Comparing maximum gap near the Fermi level, outward shift of the neighbours, maximum atomic spin moment and maximum shift of a host atom across point defects in crystals that contain nitrogen

To get a feel for how such data can be read, we start from a table of 8 point defects in crystals that contain nitrogen. Their maximum gap near the Fermi level, outward shift of the neighbours, maximum atomic spin moment and maximum shift of a host atom were calculated with PBEsol in VASP.

```
crystal,crystal structure,defect,max. gap near the Fermi level (eV),mean outward shift of neighbours (Å),max. spin moment of an atom (μB),max. shift of a host atom (Å)
AlBN2,Pm,"B vacancy, cell of 31 atoms",1.6,0.36,0.2,1.1
Si3Ge3N8,Cc,"Ge vacancy (site 3 of 3), cell of 27 atoms",2.4,0.29,0.3,0.9
Ca2BrN,R-3m,"Ca vacancy, cell of 27 atoms",2.3,0.23,0.4,0.2
Mg2SiGeN4,Pc,"Mg vacancy (site 1 of 2), cell of 31 atoms",2.9,0.17,0.3,0.3
YScInN3,P3m1,"Sc vacancy, cell of 23 atoms",1.3,0.15,0.2,0.2
Ge2SiN4,I-42d,"Si vacancy, cell of 27 atoms",1.7,0.06,0.5,0.1
BeSiN2,Pna2_1,"N vacancy (site 2 of 2), cell of 31 atoms",2.9,0.04,0.2,0.2
MgSiN2,P3m1,"Mg vacancy, cell of 35 atoms",1.0,-0.05,0.4,0.1
```

The outward shift of the neighbours and the maximum shift of a host atom generally go up together here: where the outward shift of the neighbours is larger, the maximum shift of a host atom is usually larger too. We should not expect the rule to hold for every pair. For the Ca vacancy in Ca2BrN and the Mg vacancy in Mg2SiGeN4, the outward shift of the neighbours values are 0.23 Å and 0.17 Å, so the Ca vacancy in Ca2BrN has the larger one, but the maximum shift of a host atom values are 0.2 Å and 0.3 Å, and the maximum shift of a host atom of the Ca vacancy in Ca2BrN is smaller.